We look at 6 crystals that contain gallium in this table. The columns hold the band gap and elastic constant C11. Every value was calculated with the unnamed plane-wave code using PBEsol.

```
crystal,band gap (eV),C11 (GPa)
Ga3AlN4 (R-3m),1.3,510
GaRh5P (P4/mmm),0.0,341
AlGaNi2 (Heusler),0.0,207
AlGaBP3 (P3m1),0.8,174
AlGa4As5 (R3m),0.6,134
AlGaSbP (P3m1),0.2,122
```

Now compare band gap and elastic constant C11. In this table there is no clear relation between them. Expect the measured band gap to be larger than the one from PBEsol. That is the usual case.